Calculated formation energy, density and volume per atom of crystals that contain nickel

This table holds calculated formation energy, density and volume per atom for 14 crystals that contain nickel. The method was PET-OMat-S, run in UPET.

| crystal | structure | formation energy (eV/atom) | density (g/cm³) | volume per atom (Å³) |
|---|---|---|---|---|
| CrNiTe2 | P-3m1 | -0.1089 | 7.6 | 20.023 |
| In2NiAg | F-43m | 0.1973 | 8.9 | 18.580 |
| Ni3Au3Sn2 | Pmm2 | -0.0080 | 12.7 | 16.415 |
| ZnNiAuPd | P4_222 | -0.1963 | 12.3 | 14.398 |
| NiRuSi4 | C2/m | -0.3842 | 5.4 | 13.987 |
| NiRu7 | P4/mmm | 0.4694 | 11.5 | 13.854 |
| Al2Ni | CdI2 type | -0.3162 | 4.5 | 13.801 |
| Ni6Pd2Si7Ge | Pm | -0.4405 | 6.6 | 13.068 |
| NiCuPt | P3m1 | -0.0334 | 13.5 | 13.000 |
| Ni7PdSi8 | Cm | -0.4666 | 6.2 | 12.501 |
| NiCu3 | P-6m2 | 0.0137 | 9.0 | 11.482 |
| MnFe5Co2Ni2 | P4/mmm | 0.0354 | 8.3 | 11.364 |
| MnFeCo3Ni3 | R-3m | -0.0298 | 8.7 | 11.089 |
| ZnNi2C | Heusler | 0.8468 | 7.9 | 10.180 |

No clear trend links the formation energy to the volume per atom in these crystals. The volume per atom ranges from 10.180 Å³ for ZnNi2C to 20.023 Å³ for CrNiTe2. NiRuSi4 and NiRu7 have nearly the same volume per atom, 13.987 Å³ and 13.854 Å³. Their formation energy differs clearly, -0.3842 eV/atom against 0.4694 eV/atom.